Calculated values of mean nearest-neighbour distance, Debye temperature and shear modulus for crystals of space group Fmm2 that contain selenium

We calculate the mean nearest-neighbour distance, Debye temperature and shear modulus of 11 crystals of space group Fmm2 that contain selenium with PET-OMat-S in UPET, and the table below gives the results.

```
crystal,mean nearest-neighbour distance (Å),elastic Debye temperature (K),shear modulus (GPa)
Rb2Pt3Se2S2,2.70,91,4.32
ZnIn2Te2Se2,2.60,178,15.34
Na3SbSe2S2,2.62,182,8.75
GaAgHg2Se2S2,2.47,182,16.57
Li2Ga2Te3Se,2.57,200,15.22
Li2Ga2TeSe3,2.50,228,17.27
Zn2Cd2Se3S,2.48,232,21.36
MgZnCd2Se2S2,2.48,240,19.59
Mg2Zn2TeSe3,2.55,241,19.79
MnCu2SnSe2S2,2.38,250,21.52
Zn2Cd2SeS3,2.44,262,23.58
```

We see mean nearest-neighbour distance and shear modulus move in opposite directions in most rows: a crystal with a larger mean nearest-neighbour distance usually has a lower shear modulus. Mg2Zn2TeSe3 and GaAgHg2Se2S2 go against this tendency: Mg2Zn2TeSe3 has the larger mean nearest-neighbour distance (2.55 Å against 2.47 Å), yet its shear modulus is higher, 19.79 GPa against 16.57 GPa. The mean nearest-neighbour distance ranges from 2.38 Å for MnCu2SnSe2S2 to 2.70 Å for Rb2Pt3Se2S2. Calculations like these cannot tell whether every listed crystal can be made, and some exist only on paper.